Calculated values of formation energy, density and volume per atom for crystals that contain magnesium

For 10 crystals that contain magnesium I calculated the formation energy, density and volume per atom with PBEsol, running the calculations in VASP. The results are in the table that follows. Unlike the other columns, the mean atomic mass follows from the formula alone.

```
crystal           formation energy (eV/atom)  density (g/cm³)  volume per atom (Å³)  mean atomic mass (u)
Mg2TaMoO6 (R3)                       -2.5038            6.383                 10.96                 42.15
MgZn4HgO6 (Cm)                       -1.4479            6.359                 12.67                 48.53
MgHg2S3 (I-4m2)                      -0.5822            5.906                 24.45                 86.94
MgCuO2 (R-3m)                        -1.5689            5.328                  9.34                 29.96
MgZnSe2 (R-3m)                       -0.8127            5.321                 19.32                 61.91
MgNb2O6 (Pbcn)                       -2.8535            5.011                 11.27                 34.01
MgFe2O4 (spinel)                     -1.6183            4.500                 10.54                 28.57
Mg3CdSe4 (P-43m)                     -1.0500            3.905                 26.64                 62.65
Mg5Se4S (R3m)                        -1.2486            3.070                 25.39                 46.95
Mg14VGa (Amm2)                        0.0683            2.262                 21.15                 28.81
```

As a tendency, the formation energy and the volume per atom rise together in this table. The tendency does not hold for MgCuO2 and MgNb2O6. The formation energy of MgCuO2 is -1.5689 eV/atom and that of MgNb2O6 is -2.8535 eV/atom, but the volume per atom of MgCuO2, 9.34 Å³, is smaller than the 11.27 Å³ of MgNb2O6. The same kind of exception occurs with Mg14VGa and Mg3CdSe4. Although Mg14VGa has a higher formation energy (0.0683 eV/atom, versus -1.0500 eV/atom for Mg3CdSe4), its volume per atom is smaller, namely 21.15 Å³ versus 26.64 Å³. The mean volume per atom is 10.96 Å³ for the 5 crystals that contain oxygen and 23.39 Å³ for all other crystals here.